### Calculated density, net spin moment per atom, volume per atom and formation energy of crystals that contain molybdenum

Listed here are 9 crystals that contain molybdenum with their density, net spin moment per atom, volume per atom and formation energy, calculated at the PBEsol level using VASP.

```
crystal,structure,density (g/cm³),net moment per atom (μB),volume per atom (Å³),formation energy (eV/atom)
AgMo2Te4,spinel,7.1,0.61,26.882,0.1431
Ba2CuMoSe6,I4/m,6.0,0.13,25.207,-0.8920
InFeMo,I4mm,9.7,0.35,15.257,0.1646
Al3Mo,Cu3Au type,4.9,0.19,14.923,-0.0981
In2Fe3Mo3,R-3m,9.8,0.55,14.530,0.3103
HfTiNbMoO8,P2,5.9,0.22,12.684,-2.7765
TiCo8Mo3,P-4m2,9.6,0.30,11.629,-0.0813
Zr2MnMoB8,Pmmm,6.4,0.26,9.117,-0.6694
Cr2MoN3,P-3m1,7.5,0.81,8.981,-0.4509
```

A higher formation energy usually goes together with a higher density in this table. Compared with Ba2CuMoSe6, Al3Mo has a higher formation energy, −0.0981 eV/atom against −0.8920 eV/atom. Its density, however, is lower: 4.9 g/cm³ for Al3Mo and 6.0 g/cm³ for Ba2CuMoSe6. At 0.3103 eV/atom, the formation energy of In2Fe3Mo3 is the highest in the set. The lowest formation energy belongs to HfTiNbMoO8, with −2.7765 eV/atom.